Below are calculated values for 11 films with (001) faces. The table gives the density of states near the Fermi level and surface energy, computed with r2SCAN+SOC in the unnamed code.

| crystal | crystal structure | film | DOS within 0.2 eV of the Fermi level (states/eV per atom) | surface energy (J/m²) |
|---|---|---|---|---|
| Nb(001) | bcc | 11.4 Å | 1.13 | 2.49 |
| HfTi4N4(001) | I4/m | 8.4 Å | 0.45 | 1.62 |
| Pd(001) | fcc | 7.8 Å | 1.95 | 1.75 |
| Hf2TiCN2(001) | I4/mmm | 20.6 Å | 0.26 | 1.15 |
| HfTa2C3(001) | I4/mmm | 13.5 Å | 0.30 | 1.75 |
| InTe(001) | rock salt | 12.6 Å | 0.40 | 0.22 |
| Nb2W(001) | I4/mmm | 14.6 Å | 0.96 | 2.61 |
| ZrN(001) | rock salt | 4.6 Å | 0.46 | 1.58 |
| ThB12(001) | Fm-3m | 11.3 Å | 0.27 | 3.63 |
| HfC(001) | rock salt | 9.3 Å | 0.13 | 1.90 |
| Pt(001) | fcc | 9.9 Å | 1.58 | 2.10 |

The highest density of states near the Fermi level belongs to Pd(001), at 1.95 states/eV per atom. The lowest belongs to HfC(001), at 0.13 states/eV per atom. No clear link between the density of states near the Fermi level and the surface energy appears in these results. Of the crystals in the table, 4 contain hafnium. They average 0.29 states/eV per atom in density of states near the Fermi level. The remaining crystals average 0.96 states/eV per atom.